Computed minimum direct gaps of selected crystals of space group Amm2

This table gives the minimum direct gaps of 10 crystals of space group Amm2, as obtained from PBE0@PBE calculations carried out in GPAW 26.7.0. The geometries entering these calculations come from a prior relaxation with PBEsol. No calculation is needed for the mean atomic mass, which follows from the formula. Not all of these crystals are necessarily possible to make. Calculations like these cannot settle that, and some are known only on paper.

```
crystal	minimum direct gap (eV)	mean atomic mass (u)
SrCaHf2O6	6.80	58
SrCaZr2O6	6.56	41
Ta3NbO10	5.34	57
Ag5PS4Cl2	3.64	64
CaHf2PbO6	5.18	70
RbNbO3	5.48	45
Zr3HfSe8	2.00	90
Mg7PbTe2Se6	3.30	69
Al3InAs4	2.65	62
KLaHf2O6	6.44	63
```

In most cases, a higher mean atomic mass goes together with a smaller minimum direct gap. CaHf2PbO6 is an exception to this trend: its mean atomic mass is higher than that of Al3InAs4 (70 u against 62 u), yet its minimum direct gap is larger (5.18 eV against 2.65 eV). Averaged over the 6 crystals that contain oxygen, the minimum direct gap is 5.97 eV. For the others, the mean is 2.90 eV. The minimum direct gap is largest for SrCaHf2O6 (6.80 eV) and smallest for Zr3HfSe8 (2.00 eV).